I used GPAW with PBEsol to calculate the outward shift of the neighbours and maximum atomic spin moment of the 6 germanium vacancies in this table.

<table>
<tr><th>crystal</th><th>crystal structure</th><th>defect</th><th>mean outward shift of neighbours (Å)</th><th>max. spin moment of an atom (μB)</th></tr>
<tr><td>VGe3</td><td>Pm-3n</td><td>Ge vacancy, cell of 31 atoms</td><td>-0.09</td><td>1.4</td></tr>
<tr><td>Ge</td><td>P6_3/mmc</td><td>Ge vacancy, +1.5% biaxial strain in the (0001) plane, cell of 35 atoms</td><td>-0.25</td><td>0.0</td></tr>
<tr><td>GeSnO4</td><td>Cmmm</td><td>Ge vacancy, cell of 23 atoms</td><td>0.14</td><td>0.3</td></tr>
<tr><td>Si3Ge3N8</td><td>R-3m</td><td>Ge vacancy (4-fold site), cell of 27 atoms</td><td>0.16</td><td>0.2</td></tr>
<tr><td>SiGe</td><td>P3m1</td><td>Ge vacancy (site 1 of 3), +1.5% biaxial strain in the (0001) plane, cell of 23 atoms</td><td>-0.17</td><td>0.0</td></tr>
<tr><td>Si3Ge2</td><td>C2/m</td><td>Ge vacancy (next to 1 Ge and 3 Si), cell of 29 atoms</td><td>-0.38</td><td>0.0</td></tr>
</table>

Of all entries, the Ge vacancy in Si3Ge3N8 comes out with the largest outward shift of the neighbours (0.16 Å). The smallest outward shift of the neighbours is that of the Ge vacancy in Si3Ge2, at -0.38 Å. Sorting by outward shift of the neighbours roughly sorts by maximum atomic spin moment too, since larger outward shifts of the neighbours tend to come with larger maximum atomic spin moments. I note the Ge vacancy in Si3Ge3N8 against the Ge vacancy in VGe3 as an exception: the outward shift of the neighbours is 0.16 Å vs. -0.09 Å, so the outward shift of the neighbours of the Ge vacancy in Si3Ge3N8 is larger, while its maximum atomic spin moment, 0.2 μB, is smaller than the 1.4 μB I get for the Ge vacancy in VGe3.